# Calculated volume per atom and band gap in crystals of space group C2/c

Here 10 crystals of space group C2/c are listed with volume per atom and band gap. These values were calculated in VASP with PBEsol.

\begin{tabular}{lrr}
\hline
crystal & volume per atom (Å³) & band gap (eV) \\
\hline
Zr2CN & 12.294 & 0.00 \\
NiSi & 11.174 & 0.00 \\
ZrSiGe & 16.919 & 0.00 \\
SrC2N2O2 & 14.308 & 5.14 \\
PbSeO4 & 15.572 & 3.30 \\
LuTaO4 & 11.760 & 3.89 \\
Rb3Bi2 & 45.020 & 0.00 \\
Ni4B3 & 8.271 & 0.00 \\
Pt4B3 & 11.913 & 0.00 \\
NaVO3 & 14.088 & 3.19 \\
\hline
\end{tabular}

The volume per atom ranges from 8.271 Å³ for Ni4B3 to 45.020 Å³ for Rb3Bi2. In this table the band gap and the volume per atom show no clear relation.